For 13 crystals of four elements, minimum optical phonon frequency and mean nearest-neighbour distance were calculated with SevenNet-0, using SevenNet 0.13.0. The table gives the results.

```
crystal	structure	min. optical phonon at Γ (cm⁻¹)	mean nearest-neighbour distance (Å)
BaTiAl2O6	P4/mmm	-381	2.0003
Al3Ga2P4N	Cm	87	2.2051
Ca3ZnCu2O6	P2/m	31	2.0762
ScGaInN3	I4mm	-47	2.1277
Ba2ScRuO6	Fm-3m	105	2.1894
Nb2WCN2	P3m1	87	2.2159
Al2InAsN4	P-42m	117	1.9789
CaAg2SiO4	I-42m	61	1.9251
SrCaHf2O6	Pmm2	-153	2.1441
Ti2Si3Sn2C3	R3m	-71	2.1532
HfTiNbN3	Imm2	41	2.1828
KLaC2O6	Pmn2_1	67	1.5662
KYHf2O6	Amm2	-55	2.1484
```

Al2InAsN4 has the highest minimum optical phonon frequency in the table, 117 cm⁻¹. BaTiAl2O6 has the lowest, −381 cm⁻¹. No clear link between minimum optical phonon frequency and mean nearest-neighbour distance appears here. Split the table into the 3 crystals that contain titanium and the rest. The mean minimum optical phonon frequency is −137 cm⁻¹ in the first group and 30 cm⁻¹ in the second.

Imaginary frequencies appear in the table as negative values. Where one occurs, the structure is not stable as given. Not all of these crystals need be possible to make, and such calculations do not settle it. Some exist only on paper.